Calculated density of states near the Fermi level and defect formation energy of point defects in crystals that contain gallium

Below are calculated values of the density of states near the Fermi level and defect formation energy for 6 point defects in crystals that contain gallium. The method is r2SCAN+rVV10, and the program is the unnamed code.

```
crystal      crystal structure                                             defect  DOS within 0.4 eV of the Fermi level (states/eV per atom)  defect formation energy (eV)
GaFe3Co4                P4/mmm  Ga-on-Fe antisite (site 3 of 3), cell of 32 atoms                                                        0.3                         0.251
GaGe3BiTe6                 R3m         Ge vacancy (site 2 of 3), cell of 32 atoms                                                        0.3                         0.790
Li2Ga4PtRh                R-3m                       Li vacancy, cell of 31 atoms                                                        0.3                         0.567
Al3GaIn2As6               C2/m                       In vacancy, cell of 35 atoms                                                        0.3                         1.165
SrGa2NiPt               P4/nmm  Ni-on-Ga antisite (4-fold site), cell of 30 atoms                                                        0.5                         1.417
ThGa                      Pnma                   N interstitial, cell of 33 atoms                                                        0.7                        -2.511
```

The defect formation energy ranges from -2.511 eV for the N interstitial in ThGa to 1.417 eV for the Ni-on-Ga antisite in SrGa2NiPt. The density of states near the Fermi level does not follow the defect formation energy in any clear way in this table. Only neutral defects are considered. Atoms removed or added are exchanged with the pure elements.